Calculated ionisation energy and electron affinity of films that contain sulfur

For this part of the work we calculated the ionisation energy and electron affinity of 12 films that contain sulfur, using PBEsol as implemented in Quantum ESPRESSO 7.5, and the results are collected in the table below. We took the crystal structures as relaxed earlier with PBE.

| crystal | crystal structure | film | ionisation energy (eV) | electron affinity (eV) |
|---|---|---|---|---|
| CdSO4(100) | Pmn2_1 | 13.2 Å | 7.614 | 5.0 |
| Zr2Ti2SO7(100) | – | 8 Å, S at the surface | 7.309 | 4.6 |
| CdZnS2(11-20) | P3m1 | 8.0 Å | 6.159 | 4.1 |
| TiS2(001) | Fd-3m | 9.8 Å | 5.956 | 5.8 |
| CdHgS2(11-20) | R3m | 8.4 Å | 5.837 | 4.8 |
| Cd5Te3S2(110) | – | 12 Å, S at the surface | 5.448 | 4.7 |
| Cd3TeSeS(100) | Imm2 | 4.4 Å | 5.428 | 3.8 |
| Ge2TeS(010) | Cm | 8.1 Å | 4.990 | 4.1 |
| Pb2SeS(11-20) | R-3m | 8.6 Å | 4.806 | 3.5 |
| Li2S(111) | antifluorite | 9.9 Å | 4.702 | 1.1 |
| Al2CS(11-20) | R3m | 5.2 Å | 4.469 | 4.4 |
| Sr2SO(11-20) | R-3m | 7.9 Å | 4.242 | 2.0 |

Among these crystals, CdSO4(100) has the highest ionisation energy, at 7.614 eV, while Sr2SO(11-20) has the lowest, at 4.242 eV. The table suggests that a higher ionisation energy goes, more often than not, with a larger electron affinity. The comparison between CdZnS2(11-20) and Cd5Te3S2(110) runs the other way. Although the ionisation energy of CdZnS2(11-20) is higher, at 6.159 eV against 5.448 eV, its electron affinity is smaller, at 4.1 eV against 4.7 eV. For the rest of the table the mean ionisation energy is 5.311 eV, whereas for the 3 crystals that contain oxygen it is 6.388 eV.